## Formation energy, maximum atomic spin moment and volume per atom across a set of crystals of four elements

We calculated the formation energy, maximum atomic spin moment and volume per atom of 10 crystals of four elements with PBE+U, running the calculations in VASP. The table gathers the results.

```
crystal,formation energy (eV/atom),max. spin moment of an atom (μB),volume per atom (Å³)
SrEu2Cd8Sn3 (Pnnm),-0.336,6.8,27.32
MnTl6Ge2F18 (P-3m1),-2.470,3.0,19.94
MnHg2TeO6 (P-1),-1.215,4.6,16.52
KCrAgO3 (Cmcm),-1.500,2.1,15.39
CaFeCuF6 (P-31c),-2.839,4.3,13.84
Co2CuAgF6 (P2_1/m),-1.848,2.8,12.67
NaSr4V3O12 (Im-3m),-2.765,0.0,12.41
Na3Li2CrO4 (Pmn2_1),-1.831,2.9,12.19
Na4V7NiO16 (Pm),-2.342,1.9,10.62
TiCo4SiO8 (P1),-2.168,2.7,10.42
```

There is a tendency here, though not a strict law. A larger volume per atom generally goes with a larger maximum atomic spin moment. Not every pair follows this rule. KCrAgO3 has a larger volume per atom than Na3Li2CrO4 (15.39 Å³ against 12.19 Å³), yet its maximum atomic spin moment is smaller: 2.1 μB against 2.9 μB.

Even with nearly equal volume per atom, at 12.41 Å³ for NaSr4V3O12 and 12.19 Å³ for Na3Li2CrO4, the two crystals differ clearly in maximum atomic spin moment, which is 0.0 μB and 2.9 μB. If we take only the crystals that contain oxygen, there are 6 of them, and their mean volume per atom is 12.93 Å³. The remaining ones come to 18.44 Å³.